## Maximum atomic spin moment, density of states near the Fermi level and work function across films that contain nickel

This table covers 6 films that contain nickel. It shows maximum atomic spin moment, density of states near the Fermi level and work function. These were computed with PBEsol, using VASP.

| crystal | crystal structure | film | max. spin moment of an atom (μB) | DOS within 0.2 eV of the Fermi level (states/eV per atom) | work function (eV) |
|---|---|---|---|---|---|
| Ni6Pt(100) | C2/m | 10.0 Å | 0.7 | 1.68 | 4.790 |
| Ni4Pd(10-11) | R-3m | 8.8 Å | 0.8 | 1.62 | 4.912 |
| Ni3Pt2(001) | C2/m | 8.3 Å | 0.8 | 1.66 | 4.931 |
| Cr5Ni2(001) | – | 10 Å, Ni at the surface | 0.5 | 1.21 | 4.951 |
| GaNi6Si(111) | – | 8 Å, Si at the surface | 0.2 | 1.06 | 4.952 |
| CoNi2(0001) | – | 12 Å, Co at the surface | 1.7 | 1.47 | 5.282 |

- As a rule, a larger work function comes with a lower density of states near the Fermi level. The rule is not strict.
- Compare Ni3Pt2(001) with Ni4Pd(10-11). Ni3Pt2(001) has the larger work function: 4.931 eV against 4.912 eV. Its density of states near the Fermi level is higher, though: 1.66 states/eV per atom against 1.62 states/eV per atom.
- CoNi2(0001) has the largest work function, at 5.282 eV. Ni6Pt(100) has the smallest, at 4.790 eV.